**Table of distance to the site's neighbours and change in volume per atom for point defects in crystals that contain iodine**

Calculations with MACE-MPA-0+D3(BJ) in MACE yield the distance to the site's neighbours and change in volume per atom of the 18 point defects in crystals that contain iodine in the table.

| crystal | crystal structure | defect | mean distance to neighbours (Å) | change in volume (%) |
|---|---|---|---|---|
| NbI2O | C2 | 25% Ta | 1.948 | 0.0 |
| LiIO3 | P6_3 | 5.56% N | 2.068 | −0.2 |
| ZnCdAsI | R3m | Al-doped, cell of 28 atoms | 2.355 | 1.1 |
| TiIN | Pmmn | Se-doped, cell of 24 atoms | 2.514 | −1.4 |
| Cd2Hg2I5Cl3 | Pmm2 | Al-doped, cell of 24 atoms | 2.560 | −1.0 |
| AuI | P4_2/ncm | 6.25% Te, +3% biaxial strain in the (001) plane | 2.563 | −0.2 |
| SbI3Cl8 | P-1 | 16.7% Se | 2.612 | −1.5 |
| BiI | C2/m | S-doped, cell of 24 atoms | 2.633 | −2.4 |
| Sb2SeSI2 | Pmn2_1 | Cd-doped, cell of 24 atoms | 2.714 | −0.3 |
| CdHgI4 | P-4m2 | 6.25% Te | 2.757 | 1.3 |
| BiSI | Pnma | Pb-doped, cell of 24 atoms | 2.873 | 0.2 |
| Sr2IN | R-3m | S-doped, cell of 28 atoms | 2.897 | 2.6 |
| SbSeI | Pnma | 8.33% Te | 2.909 | −0.3 |
| PbI2 | CdI2 type | Bi-doped, −0.75% biaxial strain in the (0001) plane, cell of 27 atoms | 3.111 | −1.9 |
| KYI2F2 | R3m | Te-doped, cell of 24 atoms | 3.223 | 2.6 |
| Bi2TeI | R-3m | 25% Pb, −1.6% biaxial strain in the (0001) plane | 3.276 | −1.4 |
| CsRbIBr | P4/mmm | Cl-doped, cell of 32 atoms | 3.564 | −0.5 |
| Cs3RbI2Br2 | R-3m | Te-doped, cell of 32 atoms | 3.756 | 0.8 |

For the 3 crystals that contain bismuth, the change in volume per atom averages −1.2 %. The remaining crystals average 0.1 %. The values of change in volume per atom and distance to the site's neighbours in the table appear unrelated.